### Calculated values of effective electron mass, effective hole mass and band gap across crystals that contain cadmium

The table below collects the effective electron mass, effective hole mass and band gap for 9 crystals that contain cadmium. Every value comes from a PBEsol calculation carried out in CP2K 2026.2. Structural relaxation was done in a separate, earlier step with r2SCAN, and the values here were computed on the resulting structures. Measured band gaps are usually larger than those calculated with PBEsol. It should be kept in mind that calculations like these cannot tell whether all of the crystals can be made, and some of them have so far existed only on paper.

| crystal | structure | electron mass (mₑ) | hole mass (mₑ) | band gap (eV) |
|---|---|---|---|---|
| Mg3Cd3Te5Se | P3m1 | 0.10 | 0.265 | 0.63 |
| Zn2CdSe3 | Cmc2_1 | 0.07 | 0.200 | 0.82 |
| ZrCdN2 | P3m1 | 0.24 | 0.405 | 1.24 |
| TiCdN2 | P3m1 | 0.26 | 0.360 | 0.64 |
| CdCu2SiSeS3 | Cm | 0.14 | 0.402 | 0.74 |
| CdHgPbTe2Se | Cm | 0.20 | 0.556 | 0.53 |
| CaCdC2O6 | R-3 | 0.84 | 1.955 | 3.47 |
| Cd3HgS4 | P3m1 | 0.06 | 0.183 | 0.43 |
| CdHg5S6 | P1 | 0.59 | 1.394 | 1.19 |

Across the table, crystals with a larger effective electron mass tend to have a larger band gap as well, although the trend is not strict. Set against Zn2CdSe3, CdHgPbTe2Se breaks the pattern: with 0.20 mₑ its effective electron mass is larger than the 0.07 mₑ of Zn2CdSe3, but with 0.53 eV its band gap is smaller than the 0.82 eV of Zn2CdSe3. The band gap is largest for CaCdC2O6, with 3.47 eV, and smallest for Cd3HgS4, with 0.43 eV.